The volume per atom and minimum direct gap of crystals of space group F-43m, as calculated

The following table holds calculated values of the volume per atom and minimum direct gap for 13 crystals of space group F-43m. The calculations were done with PBE in CP2K.

```
crystal     volume per atom (Å³)  minimum direct gap (eV)
MgZnAl4Se8                22.538                    1.478
CaHfMoO6                  13.907                    1.257
TiAl2Ru                   14.587                    0.411
SrZrTiSnO6                13.450                    2.405
MgZnAl4S8                 18.872                    2.554
MgCdCo4O8                 10.372                    0.640
CsRbHfCl6                 33.121                    4.298
HfGeO4                    25.392                    4.574
MgZnAl4Te8                29.113                    0.732
ZnSO4                     20.498                    3.954
Ga8AsP7                   21.381                    1.237
MgZnAl4O8                  9.807                    4.292
SrMgHfTiO6                12.740                    1.467
```

In this table, the volume per atom does not follow the minimum direct gap in any clear way.